Below are 8 single layers that contain iodine with their ionisation energy and band gap. Each value was calculated in VASP with PBEsol.

```json
[
  {"crystal": "TaSeSI2", "ionisation energy (eV)": 4.96, "band gap (eV)": 1.337},
  {"crystal": "CuTe2I", "ionisation energy (eV)": 5.12, "band gap (eV)": 0.954},
  {"crystal": "RbI", "ionisation energy (eV)": 5.65, "band gap (eV)": 4.000},
  {"crystal": "KI", "ionisation energy (eV)": 5.81, "band gap (eV)": 4.109},
  {"crystal": "NaAlI4", "ionisation energy (eV)": 5.88, "band gap (eV)": 1.768},
  {"crystal": "NaGaI4", "ionisation energy (eV)": 5.99, "band gap (eV)": 1.016},
  {"crystal": "NaInI4", "ionisation energy (eV)": 6.26, "band gap (eV)": 1.482},
  {"crystal": "InI3", "ionisation energy (eV)": 6.31, "band gap (eV)": 1.834}
]
```

InI3 has the highest ionisation energy in the table, 6.31 eV. TaSeSI2 has the lowest ionisation energy, 4.96 eV. Knowing the band gap of a crystal here does not help predict its ionisation energy. Mean ionisation energy: 6.04 eV for the 3 crystals that contain sodium, 5.57 eV for the others.